**The shear modulus, product of resistivity and mean free path and Drude plasma energy of elemental crystals**

GPAW was used to compute the shear modulus, product of resistivity and mean free path and Drude plasma energy of 16 elemental crystals with PBE. The table collects the results.

| crystal | structure | shear modulus (GPa) | resistivity × mean free path (×10⁻¹⁶ Ω m²) | Drude plasma energy (eV) |
|---|---|---|---|---|
| Ag | P6_3/mmc | 27.7 | 8.790 | 8.794 |
| Pb | fcc | 11.6 | 8.454 | 8.973 |
| Ir | fcc | 221.9 | 3.728 | 10.457 |
| Li | bcc | 4.3 | 9.462 | 6.707 |
| Na | bcc | 2.7 | 14.289 | 5.952 |
| Mg | hcp | 18.7 | 9.437 | 7.732 |
| Ir | hcp | 147.2 | 3.917 | 9.115 |
| Ag | hcp | 27.8 | 8.584 | 8.917 |
| Rh | hcp | 102.2 | 3.755 | 8.125 |
| Zr | hcp | 34.1 | 13.559 | 3.967 |
| Co | fcc | 103.5 | 4.571 | 7.435 |
| Hf | hcp | 55.5 | 13.861 | 4.135 |
| Cr | bcc | 126.6 | 5.962 | 7.021 |
| Rb | bcc | 0.9 | 25.699 | 3.738 |
| Li | fcc | 5.6 | 9.386 | 6.647 |
| Sn | fcc | 5.4 | 6.515 | 10.726 |

Ir (fcc) has the highest shear modulus in the table, at 221.9 GPa. Rb has the lowest, at 0.9 GPa. There is a clear trend. A larger product of resistivity and mean free path tends to come with a lower shear modulus. A few crystals may break it. The tendency does not hold for Hf and Sn. With 13.861 ×10⁻¹⁶ Ω m² against 6.515 ×10⁻¹⁶ Ω m², Hf has the larger product of resistivity and mean free path, but with 55.5 GPa against 5.4 GPa, its shear modulus is higher.